**Calculated effective electron masses for crystals that contain oxygen**

Using GPAW, the effective electron masses of the 10 crystals that contain oxygen collected in this table were computed with PBE. Prior to computing the properties, each structure was relaxed with PBEsol. The column of mean atomic masses is derived from the formulas rather than computed.

```
crystal,structure,mean atomic mass (u),electron mass (mₑ)
Sr2TiPbO6,P4/mmm,52.6,0.2
ZnGa4CdO8,F-43m,41.8,0.2
WMoPb2O8,I-4,68.5,1.1
AgAuO,Cmme,106.9,0.4
MgGeO3,C2/c,29.0,0.4
LiAlO2,R-3m,16.5,0.5
KLaHf2O6,Pmm2,63.1,0.7
YTaGe2O6,Fm-3m,51.1,0.3
ScPb2BiO6,Fm-3m,76.4,0.4
BaCaTi2O6,Imm2,36.9,0.9
```

For these entries, knowing the mean atomic mass does not allow the effective electron mass to be judged in any clear way.

From calculations of this kind alone, it is not clear that all of these crystals can be made, and some exist only on paper.